Crystals of space group R-3: density, mean nearest-neighbour distance and band gap

For 14 crystals of space group R-3, the table reports the density, mean nearest-neighbour distance and band gap. These are calculated values: SIESTA 5.4.2 was used with WC throughout. Unlike the other columns, the mean atomic mass was not calculated but taken from the formula of each crystal.

| crystal | mean atomic mass (u) | density (g/cm³) | mean nearest-neighbour distance (Å) | band gap (eV) |
|---|---|---|---|---|
| Sn | 118.7 | 6.41 | 2.872 | 0.00 |
| AlInTe3 | 104.9 | 5.86 | 2.813 | 0.00 |
| Ba2BiSbO6 | 70.1 | 7.31 | 2.201 | 1.63 |
| CaLa2MnO6 | 46.9 | 6.08 | 2.031 | 1.89 |
| ZnPtF6 | 46.8 | 6.34 | 1.963 | 2.09 |
| Na2TaNbO6 | 41.6 | 5.79 | 2.068 | 2.16 |
| Li2TaNbO6 | 38.4 | 5.98 | 1.987 | 2.71 |
| MgSnO3 | 38.2 | 5.45 | 2.065 | 2.37 |
| BaSnB2O6 | 37.4 | 4.76 | 1.589 | 3.53 |
| TiZnO3 | 32.2 | 5.21 | 1.902 | 3.13 |
| ZnSiO3 | 28.3 | 5.20 | 1.824 | 4.05 |
| MgTiO3 | 24.0 | 3.86 | 1.905 | 3.61 |
| AlCuC2O6 | 21.1 | 3.89 | 1.456 | 1.29 |
| CaGeH6 | 14.8 | 2.60 | 1.765 | 0.00 |

There is a tendency, with some exceptions, for the mean atomic mass to be higher in crystals where the density is higher. ZnPtF6 and AlInTe3 go against this tendency. The density of ZnPtF6 (6.34 g/cm³) is higher than that of AlInTe3 (5.86 g/cm³), yet its mean atomic mass (46.8 u) is lower than the mean atomic mass of AlInTe3 (104.9 u). The greater room taken up by the atoms of AlInTe3 accounts for its lower density. At 29.725 Å³ per atom against 12.266 Å³ for ZnPtF6, this outweighs the effect of the heavier atoms in AlInTe3.